### Calculated band gap, electron affinity and ionisation energy of films that contain oxygen

The table below lists the band gap, electron affinity and ionisation energy of 20 films that contain oxygen. All values were calculated with SCAN in VASP. The structures were not relaxed in these calculations. They had already been relaxed with r2SCAN.

| crystal | crystal structure | film | band gap (eV) | electron affinity (eV) | ionisation energy (eV) |
|---|---|---|---|---|---|
| CO2(100) | P4_12_12 | 8.1 Å | 5.3 | 3.40 | 8.8 |
| NaIO4(001) | I4_1/a | 14.7 Å | 2.6 | 6.14 | 8.7 |
| TiO2(010) | Pbca | 4.6 Å | 3.8 | 4.69 | 8.5 |
| GeO2(0001) | P3_221 | 5.7 Å | 2.5 | 5.93 | 8.5 |
| Al2Ge2O7(001) | C2/c | 9.1 Å | 4.0 | 4.28 | 8.3 |
| SiO2(110) | rutile | 14.8 Å | 4.6 | 3.63 | 8.3 |
| ScAsO4(110) | I4_1/amd | 9.5 Å | 4.0 | 4.28 | 8.2 |
| BiVO4(001) | I4_1/a | 5.8 Å | 2.9 | 4.70 | 7.6 |
| AgReO4(001) | I4_1/a | 11.3 Å | 2.2 | 5.18 | 7.4 |
| TaAlO4(001) | P2/c | 4.9 Å | 3.1 | 3.96 | 7.1 |
| ScAlO3(11-20) | R3c | 10.1 Å | 4.4 | 2.55 | 6.9 |
| Al2O3(11-20) | R3m | 4.5 Å | 3.5 | 3.15 | 6.7 |
| Ga2O3(0001) | R-3c | 4.5 Å | 2.8 | 3.57 | 6.4 |
| Ta2O5(010) | Cmmm | 19.7 Å | 1.3 | 4.58 | 5.9 |
| ZnCdO2(11-20) | R3m | 6.9 Å | 1.1 | 4.75 | 5.9 |
| BaTeO3(001) | P2_1/m | 6.8 Å | 4.1 | 1.27 | 5.3 |
| PaYO4(110) | I4_1/amd | 7.5 Å | 3.3 | 1.84 | 5.2 |
| LaLuO3(11-20) | P3m1 | 5.6 Å | 2.9 | 1.23 | 4.2 |
| BaO(001) | rock salt | 5.5 Å | 2.2 | 0.83 | 3.1 |
| Cs2O(11-20) | R-3m | 6.2 Å | 1.1 | 1.26 | 2.3 |

As a rule, crystals with a larger electron affinity are seen to have a higher ionisation energy as well, although there are exceptions. An exception to this tendency is formed by ZnCdO2(11-20) and CO2(100). The electron affinity of ZnCdO2(11-20) is larger (4.75 eV against 3.40 eV), yet its ionisation energy (5.9 eV) is lower than that of CO2(100) (8.8 eV).

Of all crystals in the table, NaIO4(001) has the largest electron affinity, 6.14 eV, while BaO(001) has the smallest electron affinity, 0.83 eV. Clearly different values of ionisation energy are obtained for BaTeO3(001) (5.3 eV) and Cs2O(11-20) (2.3 eV), even though their electron affinity is nearly the same (1.27 eV and 1.26 eV).